# Table of density, mean nearest-neighbour distance and formation energy for crystals that contain molybdenum

The table holds calculated density, mean nearest-neighbour distance and formation energy for 15 crystals that contain molybdenum. The method was PET-OMat-S, and the program was UPET 0.3.1. The mean atomic mass needs no calculation of the crystal. The formula is enough.

```
crystal      structure  density (g/cm³)  mean nearest-neighbour distance (Å)  formation energy (eV/atom)  mean atomic mass (u)
AlMo3       Cu3Au type             8.45                                2.797                      0.0582                 78.71
Al5Mo           P6_322             4.16                                2.757                     −0.2353                 38.48
Mo3Sn         P6_3/mmc             9.79                                2.733                      0.1646                101.64
TiMoGe4         P4/mmm             7.60                                2.724                     −0.2157                 72.39
Ru3Mo         P6_3/mmc            11.64                                2.686                     −0.0603                 99.79
W3MoSi7Ge           Cm             9.15                                2.615                     −0.3109                 76.39
NbNi6Mo         P2_1/m             9.30                                2.504                     −0.1976                 67.63
TiCo4Mo          F-43m             8.71                                2.468                     −0.1159                 63.26
TiCo8Mo3         P-4m2             9.27                                2.459                     −0.0522                 67.27
Ru3Mo3P2            Pm             9.37                                2.450                     −0.1507                 81.63
Ta2NbMoC4          R3m            11.22                                2.218                     −0.4159                 74.85
Zr2Mo3N5          R-3m             8.25                                2.192                     −0.8125                 54.03
Ti2NbMo3N6        P3m1             7.69                                2.137                     −0.8384                 46.71
Hf2MoSiN4         P4mm            10.18                                2.099                     −0.9099                 67.13
CrMo2N3            R32             8.34                                2.093                     −0.4931                 47.65
```

The mean nearest-neighbour distance and the formation energy mostly rise together. A crystal with a larger mean nearest-neighbour distance usually has a higher formation energy. The trend has exceptions. One is Al5Mo. Its mean nearest-neighbour distance is 2.757 Å, above the 2.459 Å of TiCo8Mo3. But its formation energy, −0.2353 eV/atom, is lower than the −0.0522 eV/atom of TiCo8Mo3.

The formation energy ranges from −0.9099 eV/atom for Hf2MoSiN4 to 0.1646 eV/atom for Mo3Sn. The mean formation energy is −0.7635 eV/atom for the 4 crystals that contain nitrogen. For the others it is −0.1392 eV/atom.